For 10 films that contain tin I calculated the band gap and electron affinity with WC, using SIESTA 5.4.2, and collected the results below.

```
crystal          crystal structure                     film  band gap (eV)  electron affinity (eV)
CdSn2Te3(10-10)              P-3m1                   11.6 Å            0.3                   4.351
MgSnN2(11-20)                P-6m2                    3.7 Å            0.4                   4.279
GeSnO4(100)                   Cmmm                   12.9 Å            0.5                   7.441
SnO2(001)                   rutile                    6.4 Å            0.6                   6.300
SnS(110)                      Pnma                    5.6 Å            0.9                   4.161
SiGe2Sn(11-20)                 R3m          8.2 Å, H-capped            1.0                   3.485
Si3Sn(100)                  Pmn2_1          6.0 Å, H-capped            1.4                   3.393
Mg3ZnSn2O6(100)                  –  13 Å, Sn at the surface            1.7                   3.094
Sr2SnO4(110)                  Cmce                   10.4 Å            2.0                   2.880
Ba2SnO4(001)                I4/mmm                    6.7 Å            2.7                   0.638
```

Crystals with a larger band gap mostly have a smaller electron affinity, though not in every case. Compare GeSnO4(100) and CdSn2Te3(10-10): GeSnO4(100) has a band gap of 0.5 eV and CdSn2Te3(10-10) one of 0.3 eV, so GeSnO4(100) has the larger band gap. Its electron affinity is larger, though: 7.441 eV for GeSnO4(100), 4.351 eV for CdSn2Te3(10-10).

SnO2(001) and MgSnN2(11-20) are another exception: SnO2(001) has the larger band gap (0.6 eV against 0.4 eV), yet its electron affinity is larger (6.300 eV against 4.279 eV). Mean band gap: 1.5 eV for the 5 crystals that contain oxygen, 0.8 eV for all others.